Outward shift of the neighbours and maximum shift of a host atom of zinc vacancies

Using VASP with r2SCAN, outward shift of the neighbours and maximum shift of a host atom were calculated for 11 zinc vacancies. The table gives the results.

```
crystal    crystal structure                                      defect  mean outward shift of neighbours (Å)  max. shift of a host atom (Å)
Mg3ZnS3O                Amm2                Zn vacancy, cell of 31 atoms                                -0.127                          0.234
Zn4TeSe3               P-43m                Zn vacancy, cell of 31 atoms                                -0.113                          0.231
ZnCd3Te4                Amm2                Zn vacancy, cell of 31 atoms                                -0.077                          0.143
MgZn2Te3                P3m1  Zn vacancy (site 4 of 4), cell of 35 atoms                                -0.062                          0.099
Zn3SeS2                 P3m1  Zn vacancy (next to 4 S), cell of 23 atoms                                -0.017                          0.093
BaZnAsF               P4/nmm                Zn vacancy, cell of 31 atoms                                -0.006                          0.096
MgZnSe2                 P3m1  Zn vacancy (site 2 of 3), cell of 35 atoms                                -0.002                          0.058
Zn2SeS                   R3m  Zn vacancy (next to 4 S), cell of 31 atoms                                 0.019                          0.085
CdZnS2                  P3m1                Zn vacancy, cell of 35 atoms                                 0.063                          0.233
MgZnCd2S4               P3m1                Zn vacancy, cell of 31 atoms                                 0.163                          0.283
Na2Zn2O3              P2_1/c                Zn vacancy, cell of 27 atoms                                 0.282                          0.594
```

At 0.594 Å, the maximum shift of a host atom of the Zn vacancy in Na2Zn2O3 is the largest in the set, while the Zn vacancy in MgZnSe2 sits at the bottom with 0.058 Å. The outward shift of the neighbours and the maximum shift of a host atom do not follow each other in any clear way here.